## Density of states near the Fermi level and work function in a set of films with (11-20) faces

Using GPAW at the r2SCAN level, I obtained the density of states near the Fermi level and work function for 16 films with (11-20) faces, as tabulated below. The structures used here had been relaxed beforehand with PBEsol, a different method.

```
crystal            crystal structure                    film  DOS within 0.2 eV of the Fermi level (states/eV per atom)  work function (eV)
BaSi2(11-20)                   P-3m1                  10.1 Å                                                        0.3                 3.1
Li2Pt(11-20)                  P6/mmm                   8.3 Å                                                        0.2                 3.4
ZrVWC2(11-20)                    R3m                   4.6 Å                                                        0.5                 3.4
BaGa4Sn(11-20)                  P3m1                   4.8 Å                                                        0.3                 3.6
ZrBeB(11-20)                       –  8 Å, Be at the surface                                                        0.4                 3.8
NbP(11-20)                   WC type                  11.5 Å                                                        0.4                 4.0
AlCu(11-20)                  WC type                  12.4 Å                                                        0.3                 4.2
AuSnBi(11-20)                   P3m1                   6.3 Å                                                        0.5                 4.4
In2NiCu2Au(11-20)               P3m1                   4.4 Å                                                        0.4                 4.4
AlAg(11-20)                     R-3m                   8.7 Å                                                        0.4                 4.4
ZnAl4Pd(11-20)                  R-3m                   4.2 Å                                                        0.4                 4.5
AlCuTe2(11-20)                  R-3m                   5.9 Å                                                        0.4                 4.5
MoP(11-20)                   WC type                  11.2 Å                                                        0.6                 4.6
AlB2(11-20)                   P6/mmm                  10.5 Å                                                        0.2                 4.8
PtTeSe(11-20)                   P3m1                   9.8 Å                                                        0.3                 4.8
TlAuP2(11-20)                    R3m                   8.1 Å                                                        0.5                 5.3
```

In these data, knowing the work function of a crystal says little about its density of states near the Fermi level. I find the largest work function for TlAuP2(11-20) and the smallest for BaSi2(11-20), at 5.3 eV and 3.1 eV respectively.